**Minimum direct gap and electron affinity across films with (110) faces**

For 10 films with (110) faces, the minimum direct gap and electron affinity were calculated with PBE. The calculations were run in SIESTA, and the results are collected in the table below. Before these calculations, all structures were relaxed with r2SCAN.

| crystal | crystal structure | film | minimum direct gap (eV) | electron affinity (eV) |
|---|---|---|---|---|
| MgO(110) | zinc blende | 16.3 Å | 3.21 | 2.251 |
| Ba2YNbO6(110) | Fm-3m | 9.0 Å | 2.38 | 2.630 |
| Al2AsP(110) | Pmn2_1 | 6.8 Å | 1.90 | 3.638 |
| Cs2PtBr6(110) | Fm-3m | 7.8 Å | 1.52 | 4.667 |
| GeO2(110) | rutile | 9.4 Å | 1.40 | 6.076 |
| GaSb(110) | zinc blende | 8.8 Å | 1.08 | 3.773 |
| Sc4InN5(110) | I4/mmm | 9.1 Å | 0.86 | 2.754 |
| YN(110) | rock salt | 10.3 Å | 0.61 | 1.915 |
| AlAs(110) | zinc blende | 6.0 Å | 0.55 | 4.878 |
| ZrCoSb(110) | half-Heusler | 4.3 Å | 0.44 | 3.436 |

The electron affinity ranges from 1.915 eV for YN(110) to 6.076 eV for GeO2(110). Knowing the electron affinity of a crystal in this table says little about its minimum direct gap.